**Cadmium-doped crystals: density of states near the Fermi level and substitution energy**

The table below lists the density of states near the Fermi level and substitution energy of 16 cadmium-doped crystals. All values were calculated with PBEsol in VASP 6.6.1.

| crystal | crystal structure | defect | DOS within 0.4 eV of the Fermi level (states/eV per atom) | substitution energy (eV) |
|---|---|---|---|---|
| PdPtSi2 | P2_1/m | Cd-doped, −3% biaxial strain in the (010) plane, cell of 32 atoms | 0.3 | 3.03 |
| MgHfB4 | Pmmm | Cd-doped, cell of 24 atoms | 0.2 | 2.32 |
| FeNi3 | Cu3Au type | Cd-doped, cell of 32 atoms | 0.9 | 1.38 |
| MnCuO2 | C2/m | Cd-doped, cell of 36 atoms | 0.3 | 1.31 |
| ZnAl4Ni | I422 | Cd-doped, cell of 24 atoms | 0.4 | 1.24 |
| Al5Ni3 | C2/m | Cd-doped, cell of 32 atoms | 0.4 | 1.10 |
| Al4CuPt | P4/mmm | Cd-doped, cell of 24 atoms | 0.3 | 1.06 |
| GaPd5As | P4/mmm | Cd-doped, cell of 28 atoms | 0.2 | 0.82 |
| Rh | fcc | Cd-doped, cell of 27 atoms | 1.4 | 0.79 |
| Al5Ag | C2/m | Cd-doped, cell of 36 atoms | 0.4 | 0.61 |
| ZnAl2 | P-3m1 | Cd-doped, cell of 24 atoms | 0.4 | 0.53 |
| CsBi2 | cubic Laves | Cd-doped, cell of 24 atoms | 0.4 | 0.44 |
| CaMgNi4 | F-43m | Cd-doped, cell of 24 atoms | 0.9 | 0.27 |
| Mg2Al5 | I4/mmm | Cd-doped, cell of 35 atoms | 0.4 | 0.16 |
| InAg3 | Cu3Au type | Cd-doped, cell of 32 atoms | 0.3 | -0.08 |
| In3Bi3S8 | R-3m | Cd-doped, cell of 28 atoms | 0.2 | -0.30 |

Of all entries, Cd-doped PdPtSi2 has the highest substitution energy (3.03 eV) and Cd-doped In3Bi3S8 has the lowest substitution energy (-0.30 eV). In this table the density of states near the Fermi level and the substitution energy show no clear relation to each other. Only neutral defects are considered, and the energies assume atoms are exchanged with the pure elements.